# Point defects in crystals that contain selenium: change in volume per atom and distance to the site's neighbours

For 15 point defects in crystals that contain selenium, the change in volume per atom and distance to the site's neighbours below were calculated with r2SCAN+D3(BJ) in VASP 6.6.1.

| crystal | crystal structure | defect | change in volume (%) | mean distance to neighbours (Å) |
|---|---|---|---|---|
| Se | P3_221 | P-doped, cell of 27 atoms | -2.1 | 2.3275 |
| Hf2TeSe3 | P-3m1 | 12.5% Nb | -2.0 | 2.6969 |
| Mo4Se7S | R3m | As-doped, cell of 24 atoms | -1.6 | 2.5183 |
| TaWTe2Se2 | P3m1 | S-doped, cell of 24 atoms | -1.4 | 2.4317 |
| Ga4Te3Se | P3m1 | Sb-doped, cell of 32 atoms | -1.3 | 2.5802 |
| Mo2Se3S | P3m1 | 16.7% As | -0.9 | 2.5402 |
| WMoTe3Se | Pm | 16.7% Bi | -0.2 | 2.8827 |
| Ga4In2Se3S3 | Cm | 8.33% Si | -0.2 | 2.3317 |
| Sb2Se3 | Pnma | Hg-doped, cell of 40 atoms | -0.2 | 2.6944 |
| NbW3SeS7 | P3m1 | As-doped, cell of 36 atoms | 0.5 | 2.6142 |
| W2SeS3 | P3m1 | I-doped, cell of 36 atoms | 1.1 | 2.8052 |
| NbW2MoSe8 | Pmm2 | 6.25% Sb | 1.3 | 2.8381 |
| WSeS | C2/m | Te-doped, cell of 24 atoms | 1.8 | 2.7069 |
| In2SeS | P3m1 | 25% Bi | 1.9 | 2.9712 |
| ZrSn3Se8 | P-3m1 | 4.17% I | 3.1 | 3.0498 |

ZrSn3Se8 with 4.17% I has the largest distance to the site's neighbours in the table (3.0498 Å), and P-doped Se has the smallest (2.3275 Å). Crystals with a larger distance to the site's neighbours mostly have a larger change in volume per atom. Compare Hf2TeSe3 with 12.5% Nb and Ga4In2Se3S3 with 8.33% Si: the distance to the site's neighbours is 2.6969 Å against 2.3317 Å, the change in volume per atom -2.0 % against -0.2 %, so Hf2TeSe3 with 12.5% Nb combines a larger distance to the site's neighbours with a change in volume per atom that is smaller.